**Drude plasma energy, minimum optical phonon frequency and lattice parameter a of crystals of space group F-43m**

Calculations with PBE in VASP 6.6.1 provide the Drude plasma energy, minimum optical phonon frequency and lattice parameter a of the 9 crystals of space group F-43m shown in the table below.

| crystal | Drude plasma energy (eV) | min. optical phonon at Γ (cm⁻¹) | a (Å) |
|---|---|---|---|
| Li2GaRh | 6.367 | 173.26 | 5.9941 |
| TiCoNiMo | 3.871 | 165.71 | 5.9264 |
| AlCu2Ru | 4.646 | 165.25 | 5.9196 |
| AlAgRhRu | 4.246 | 144.32 | 6.1823 |
| TiAlWMo | 3.543 | 125.40 | 6.3156 |
| Li2GaAu | 7.505 | 123.90 | 6.2336 |
| GaAg2Pt | 7.590 | 92.73 | 6.4155 |
| Zn2AlAg | 9.740 | 89.75 | 6.3959 |
| AlCd2Ag | 8.796 | 65.19 | 6.8645 |

The Drude plasma energy ranges from 3.543 eV for TiAlWMo to 9.740 eV for Zn2AlAg. As a rule, though with some exceptions, the crystals with a higher minimum optical phonon frequency are those with a lower Drude plasma energy.

One departure concerns Li2GaRh and TiAlWMo. With a minimum optical phonon frequency of 173.26 cm⁻¹, Li2GaRh exceeds TiAlWMo (125.40 cm⁻¹), while its Drude plasma energy, at 6.367 eV, is higher than that of TiAlWMo, at 3.543 eV. Separating out the 4 crystals that contain silver gives a mean Drude plasma energy of 7.593 eV for this group and 5.186 eV for the others.